### Calculated density of states near the Fermi level, c-axis product of resistivity and mean free path and minimum optical phonon frequency of crystals of space group I4/mmm

Using the unnamed code and PBEsol, we calculated the density of states near the Fermi level, c-axis product of resistivity and mean free path and minimum optical phonon frequency for 12 crystals of space group I4/mmm, and the table shows the results. Mean atomic masses need no calculations of this kind, since the formula fixes them.

```json
[
  {"crystal": "Nb2V", "DOS within 0.2 eV of the Fermi level (states/eV per atom)": 1.553, "c-axis product of resistivity and mean free path (×10⁻¹⁶ Ω m²)": 5.82, "mean atomic mass (u)": 78.92, "min. optical phonon at Γ (cm⁻¹)": 172},
  {"crystal": "PtRhRu2", "DOS within 0.2 eV of the Fermi level (states/eV per atom)": 1.201, "c-axis product of resistivity and mean free path (×10⁻¹⁶ Ω m²)": 3.72, "mean atomic mass (u)": 125.03, "min. optical phonon at Γ (cm⁻¹)": 165},
  {"crystal": "WMo2", "DOS within 0.2 eV of the Fermi level (states/eV per atom)": 0.560, "c-axis product of resistivity and mean free path (×10⁻¹⁶ Ω m²)": 6.46, "mean atomic mass (u)": 125.25, "min. optical phonon at Γ (cm⁻¹)": 162},
  {"crystal": "InNi3", "DOS within 0.2 eV of the Fermi level (states/eV per atom)": 1.378, "c-axis product of resistivity and mean free path (×10⁻¹⁶ Ω m²)": 6.91, "mean atomic mass (u)": 72.72, "min. optical phonon at Γ (cm⁻¹)": 151},
  {"crystal": "NiAgRu2", "DOS within 0.2 eV of the Fermi level (states/eV per atom)": 1.250, "c-axis product of resistivity and mean free path (×10⁻¹⁶ Ω m²)": 8.13, "mean atomic mass (u)": 92.18, "min. optical phonon at Γ (cm⁻¹)": 147},
  {"crystal": "YNi2P2", "DOS within 0.2 eV of the Fermi level (states/eV per atom)": 0.298, "c-axis product of resistivity and mean free path (×10⁻¹⁶ Ω m²)": 12.89, "mean atomic mass (u)": 53.65, "min. optical phonon at Γ (cm⁻¹)": 144},
  {"crystal": "Ti2AlPt", "DOS within 0.2 eV of the Fermi level (states/eV per atom)": 1.193, "c-axis product of resistivity and mean free path (×10⁻¹⁶ Ω m²)": 12.70, "mean atomic mass (u)": 79.45, "min. optical phonon at Γ (cm⁻¹)": 137},
  {"crystal": "RuMo2", "DOS within 0.2 eV of the Fermi level (states/eV per atom)": 1.246, "c-axis product of resistivity and mean free path (×10⁻¹⁶ Ω m²)": 6.16, "mean atomic mass (u)": 97.66, "min. optical phonon at Γ (cm⁻¹)": 117},
  {"crystal": "Zr3Ag", "DOS within 0.2 eV of the Fermi level (states/eV per atom)": 1.120, "c-axis product of resistivity and mean free path (×10⁻¹⁶ Ω m²)": 12.03, "mean atomic mass (u)": 95.39, "min. optical phonon at Γ (cm⁻¹)": 79},
  {"crystal": "SrCd4", "DOS within 0.2 eV of the Fermi level (states/eV per atom)": 0.521, "c-axis product of resistivity and mean free path (×10⁻¹⁶ Ω m²)": 12.66, "mean atomic mass (u)": 107.45, "min. optical phonon at Γ (cm⁻¹)": 51},
  {"crystal": "TiGe3", "DOS within 0.2 eV of the Fermi level (states/eV per atom)": 0.599, "c-axis product of resistivity and mean free path (×10⁻¹⁶ Ω m²)": 9.35, "mean atomic mass (u)": 66.44, "min. optical phonon at Γ (cm⁻¹)": 48},
  {"crystal": "LiMg2P2", "DOS within 0.2 eV of the Fermi level (states/eV per atom)": 0.356, "c-axis product of resistivity and mean free path (×10⁻¹⁶ Ω m²)": 17.45, "mean atomic mass (u)": 23.50, "min. optical phonon at Γ (cm⁻¹)": -118}
]
```

There is a clear tendency here for a larger c-axis product of resistivity and mean free path to come with a lower density of states near the Fermi level. Compare InNi3 with PtRhRu2. InNi3 has a larger c-axis product of resistivity and mean free path, 6.91 ×10⁻¹⁶ Ω m² against 3.72 ×10⁻¹⁶ Ω m², and still its density of states near the Fermi level, at 1.378 states/eV per atom, is higher than that of PtRhRu2, at 1.201 states/eV per atom.

With 12.70 ×10⁻¹⁶ Ω m² and 12.66 ×10⁻¹⁶ Ω m², Ti2AlPt and SrCd4 are almost twins in c-axis product of resistivity and mean free path. Their density of states near the Fermi level is another matter: 1.193 states/eV per atom for Ti2AlPt, 0.521 states/eV per atom for SrCd4. No crystal in the table exceeds the density of states near the Fermi level of Nb2V, at 1.553 states/eV per atom, and none falls below that of YNi2P2, at 0.298 states/eV per atom. Split the table in two. The 3 crystals that contain ruthenium average 1.232 states/eV per atom in density of states near the Fermi level, the others 0.842 states/eV per atom. In the table of phonon frequencies, a negative value marks an imaginary frequency. When one shows up, the crystal is not stable in this particular structure.